The table below lists the maximum atomic spin moment and gap between filled and empty levels of 12 oxygen vacancies, calculated with HSE06 in the unnamed plane-wave code. The crystal structures had been relaxed with PBE before these calculations.

```
crystal     crystal structure                                     defect  max. spin moment of an atom (μB)  gap between filled and empty levels (eV)
Na2TaNbO6                  R3  O vacancy (site 2 of 2), cell of 39 atoms                              0.16                                       0.0
BaSr2Ti3O9              P-3m1  O vacancy (site 2 of 2), cell of 29 atoms                              0.25                                       0.0
V2ZnO6                     C2  O vacancy (site 3 of 3), cell of 35 atoms                              0.69                                       1.5
BiVO4                    Pbcn  O vacancy (2-fold site), cell of 47 atoms                              0.74                                       1.1
VS2O8                      R3  O vacancy (site 3 of 8), cell of 32 atoms                              0.79                                       2.5
CoCO3                    R-3c                O vacancy, cell of 39 atoms                              2.65                                       3.7
FeAgMo2O8                  P2  O vacancy (site 1 of 4), cell of 23 atoms                              3.56                                       1.1
MnAlO3                    P-1  O vacancy (site 3 of 3), cell of 29 atoms                              3.78                                       2.2
Mn5O8                    C2/m  O vacancy (site 2 of 3), cell of 25 atoms                              3.92                                       0.2
MnZnO2                     P1  O vacancy (site 3 of 4), cell of 31 atoms                              4.03                                       2.4
V2Mn2O7                  C2/m  O vacancy (2-fold site), cell of 32 atoms                              4.03                                       1.3
V2MnFeO7                   C2  O vacancy (site 2 of 4), cell of 32 atoms                              4.08                                       0.8
```

Although their maximum atomic spin moments are close (4.03 μB for the O vacancy in MnZnO2, 4.08 μB for the O vacancy in V2MnFeO7), the gaps between filled and empty levels of the O vacancy in MnZnO2 and the O vacancy in V2MnFeO7 differ clearly: 2.4 eV against 0.8 eV. In this table, the maximum atomic spin moment and the gap between filled and empty levels show no clear relation to each other.